Table of density, mean nearest-neighbour distance and formation energy for crystals that contain potassium

Calculations with PET-OMat-S in UPET yield the density, mean nearest-neighbour distance and formation energy of the 17 crystals that contain potassium in the table. No calculation is needed for the mean atomic mass, which follows from the formula.

| crystal | structure | mean atomic mass (u) | density (g/cm³) | mean nearest-neighbour distance (Å) | formation energy (eV/atom) |
|---|---|---|---|---|---|
| KYHf2Se6 | Amm2 | 95.9 | 5.487 | 2.716 | -1.26 |
| KGe2BiP4 | I-4 | 64.7 | 4.281 | 2.485 | 0.06 |
| Cs3K3ZnSe4 | P6_3mc | 81.6 | 3.587 | 3.034 | -1.06 |
| Cs5KZnSe4 | Cc | 98.6 | 3.990 | 3.102 | -1.06 |
| KZnAs | P6_3mc | 59.8 | 3.310 | 2.761 | -0.40 |
| K3Ag3As2 | R-3m | 73.8 | 4.230 | 2.921 | -0.36 |
| K3NaFeCl6 | R-3m | 37.2 | 2.058 | 2.712 | -1.71 |
| K4HgP2 | R-3m | 59.8 | 2.717 | 2.934 | -0.38 |
| RbK3Na4S4 | P-43m | 35.2 | 1.925 | 3.076 | -1.00 |
| K3NaCrCl6 | R-3m | 36.8 | 2.033 | 2.728 | -1.77 |
| KFe2As2 | I4/mmm | 60.1 | 5.002 | 2.561 | -0.29 |
| K3Li3Bi2 | P-6m2 | 69.5 | 3.289 | 3.253 | -0.27 |
| K5Ag3 | P3m1 | 64.9 | 2.069 | 3.413 | 0.09 |
| K2LiVS4 | Fddd | 33.0 | 2.045 | 2.486 | -1.19 |
| KLiTe | P4/nmm | 57.9 | 3.158 | 3.100 | -1.09 |
| KMgBi | P4/nmm | 90.8 | 4.336 | 3.258 | -0.46 |
| KLuTeS | R3m | 93.4 | 5.232 | 2.951 | -1.58 |

The mean nearest-neighbour distance does not follow the formation energy in any clear way here. Of the crystals listed, K5Ag3 has the highest formation energy, at 0.09 eV/atom, and K3NaCrCl6 the lowest formation energy, at -1.77 eV/atom.

Whether every one of these crystals can be made is not settled by such calculations. Some exist only on paper.